**Calculated volume per atom and formation energy of crystals that contain tantalum**

The 19 crystals that contain tantalum in the table are listed with their volume per atom and formation energy. These were obtained from calculations with PBEsol in the unnamed code. The mean atomic mass is not a calculated result. It follows from the formula.

```
crystal               volume per atom (Å³)  mean atomic mass (u)  formation energy (eV/atom)
YTaO4 (P4/nbm)                        11.9                    56                      -3.318
TaNbO5 (Pmn2_1)                       13.8                    51                      -2.788
TaNbO5 (Cmmm)                         18.8                    51                      -2.647
Ta2Al3N3O4 (I-4m2)                    11.7                    46                      -1.436
TiTaCN (P3m1)                         10.2                    64                      -1.140
Hf2TaC3 (I4/mmm)                      11.7                    96                      -0.921
LiTa2AgS6 (R3)                        19.0                    67                      -0.797
TaAlRu2 (Heusler)                     14.4                   103                      -0.717
TiTaSi2Ge2 (F222)                     14.8                    72                      -0.504
Ta2V2C3N (Fmm2)                       10.1                    64                      -0.436
TiTaNbRu3 (P4mm)                      15.1                   104                      -0.421
TiTaGe2 (Amm2)                        16.1                    94                      -0.367
Ta2Pd5Ir5 (P2/c)                      14.7                   155                      -0.345
Ta3AlCo8 (R3m)                        12.0                    87                      -0.274
TaWSi2 (P-6m2)                        15.2                   105                      -0.236
TaNb5Co4Cu2 (I4/mmm)                  13.9                    84                      -0.034
TaNbGe (P3m1)                         17.7                   115                       0.011
TaCuW2 (P4mm)                         15.1                   153                       0.142
Ta2CdMo (Heusler)                     17.3                   143                       0.272
```

The formation energy ranges from -3.318 eV/atom for YTaO4 to 0.272 eV/atom for Ta2CdMo. A higher mean atomic mass generally goes with a higher formation energy. Compare TiTaNbRu3 with TaNb5Co4Cu2: the mean atomic mass is 104 u and 84 u, so TiTaNbRu3 has the higher mean atomic mass. The formation energy of TiTaNbRu3 (-0.421 eV/atom) is nevertheless lower than that of TaNb5Co4Cu2 (-0.034 eV/atom). Another counterexample: the mean atomic mass is higher for Hf2TaC3 (96 u) than for Ta2V2C3N (64 u), whereas the formation energy is lower for Hf2TaC3 (-0.921 eV/atom) than for Ta2V2C3N (-0.436 eV/atom). Mean formation energy: -2.547 eV/atom for the 4 crystals that contain oxygen, -0.384 eV/atom for the rest.

It should be kept in mind that these calculations do not decide whether all of the crystals can be made, and that some exist only on paper.